The table below lists the distance to the site's neighbours and change in volume per atom of 16 point defects in crystals that contain gallium, all calculated with PBEsol in Quantum ESPRESSO.

| crystal | crystal structure | defect | mean distance to neighbours (Å) | change in volume (%) |
|---|---|---|---|---|
| Ga3In2Sb4As | Cm | 25% Ge | 2.63 | −0.69 |
| AlGa2P3 | P3m1 | 25% Si | 2.29 | −1.44 |
| AlGaIn2N4 | I-4 | Ge-doped, cell of 32 atoms | 1.90 | 0.52 |
| YGa2InN4 | I-4 | Hf-doped, cell of 32 atoms | 2.08 | −0.16 |
| Ga2In2SbP3 | Amm2 | 16.7% Si | 2.50 | 0.20 |
| Ga3InP4 | P-43m | Co-doped, cell of 32 atoms | 2.20 | −1.71 |
| Ga4Sb3P | P-43m | 16.7% Se | 2.60 | −0.72 |
| Al5GaN6 | P3m1 | 5% Si | 1.79 | 0.07 |
| GaCuO2 | P6_3/mmc | 6.25% F | 2.09 | 2.20 |
| Ga2In2AsP3 | Pmm2 | 16.7% Ge | 2.51 | 1.41 |
| GaSb | zinc blende | 6.25% Ge | 2.45 | −1.60 |
| Ga2InCuO4 | P-6m2 | P-doped, cell of 32 atoms | 2.21 | 4.01 |
| Al2Ga3N5 | Cm | 6.67% O | 2.00 | 0.96 |
| Sc3Al2GaN6 | Cm | Hg-doped, cell of 24 atoms | 2.24 | 1.95 |
| Ga3SbP2 | P3m1 | 25% Te | 2.70 | 0.93 |
| Al3GaO6 | R3 | Ge-doped, cell of 40 atoms | 2.08 | 1.08 |

No clear connection between the change in volume per atom and the distance to the site's neighbours emerges from these data. In this set, no crystal exceeds P-doped Ga2InCuO4 in change in volume per atom (4.01 %), and none falls below Co-doped Ga3InP4 (−1.71 %).